Table of defect formation energy and maximum shift of a host atom for point defects in crystals that contain sulfur

The table lists defect formation energy and maximum shift of a host atom for 9 point defects in crystals that contain sulfur. All values were calculated at the MACE-MPA-0 level with MACE.

```
crystal     crystal structure                                                                    defect  defect formation energy (eV)  max. shift of a host atom (Å)
MgS                 rock salt                                          S interstitial, cell of 33 atoms                           5.4                            1.0
AlInS3                    R-3                                              In vacancy, cell of 29 atoms                           3.6                            0.2
Zn2BeCd3S6               P3m1                                         Xe interstitial, cell of 37 atoms                           3.5                            2.4
Cd3Hg2S5                  R3m                                Cd vacancy (site 3 of 3), cell of 29 atoms                           3.1                            0.2
CdS                     I-4m2   S interstitial, +2% biaxial strain in the (001) plane, cell of 33 atoms                           2.7                            1.1
NaS                  P6_3/mmc  S interstitial, +1% biaxial strain in the (0001) plane, cell of 33 atoms                           2.4                            1.3
NaLiS2                   P3m1                                Li vacancy (site 3 of 4), cell of 47 atoms                           1.9                            0.2
Pb7TeSeS5                 R3m                                 S vacancy (site 3 of 5), cell of 41 atoms                           1.8                            0.2
GaInS3                    R3c                                          S interstitial, cell of 31 atoms                           1.0                            0.6
```

Defect formation energy: maximum 5.4 eV for the S interstitial in MgS, minimum 1.0 eV for the S interstitial in GaInS3. There is no evident relation between defect formation energy and maximum shift of a host atom among these crystals.